### Single layers: calculated mean nearest-neighbour distance, work function, density of states near the Fermi level and energy above the bulk

For 8 single layers, we calculated the mean nearest-neighbour distance, work function, density of states near the Fermi level and energy above the bulk with optB88-vdW, using SIESTA 5.4.2. The results are collected in the table below.

```
crystal	mean nearest-neighbour distance (Å)	work function (eV)	DOS within 0.2 eV of the Fermi level (states/eV per atom)	energy above the bulk (J/m²)
FeClO	2.08	6.66	0.932	0.31
YCI	2.27	4.42	0.307	0.33
TiSnSe4	2.63	5.97	0.253	0.37
TiCl3	2.43	5.30	0.729	0.38
Ti2PTe2	2.62	5.08	0.464	0.39
NiSBr	2.33	5.50	0.678	0.43
In2Te3	2.98	5.52	0.497	0.44
FeCoO4	1.88	7.73	0.607	0.55
```

The data give no clear sign that the energy above the bulk depends on the work function. Of all entries, FeCoO4 shows the highest energy above the bulk and FeClO the lowest, at 0.55 J/m² and 0.31 J/m² respectively.